# Point defects in crystals that contain selenium: density of states near the Fermi level and distance to the site's neighbours

The table below lists density of states near the Fermi level and distance to the site's neighbours for 11 point defects in crystals that contain selenium, calculated with PBE+D3(BJ) in the unnamed plane-wave code.

| crystal | crystal structure | defect | DOS within 0.4 eV of the Fermi level (states/eV per atom) | mean distance to neighbours (Å) |
|---|---|---|---|---|
| Hf3WSe8 | Pmm2 | S-doped, cell of 24 atoms | 0.418 | 2.53 |
| NbSn2Se2S4 | P3m1 | Bi-doped, cell of 36 atoms | 0.345 | 3.05 |
| NbWSe2S2 | Cm | P-doped, cell of 36 atoms | 0.456 | 2.43 |
| Pt3Se4S2 | P-3m1 | Rh-doped, cell of 36 atoms | 0.203 | 2.48 |
| TiSe2 | CdI2 type | S-doped, cell of 27 atoms | 0.315 | 2.41 |
| NbW2Se2S4 | Cm | 8.33% Cl | 0.228 | 2.50 |
| TaMo3Se2S6 | Pm | Br-doped, cell of 24 atoms | 0.154 | 2.60 |
| Pt5Se8S2 | P-3m1 | Cl-doped, cell of 60 atoms | 0.259 | 2.56 |
| TaWSeS3 | P3m1 | 25% Nb | 0.351 | 2.51 |
| Ge5Se3S7 | P3m1 | 3.57% Cl | 0.197 | 2.62 |
| NbSeS | Pm | 8.33% Bi | 0.557 | 2.80 |

No clear link between density of states near the Fermi level and distance to the site's neighbours appears in these data.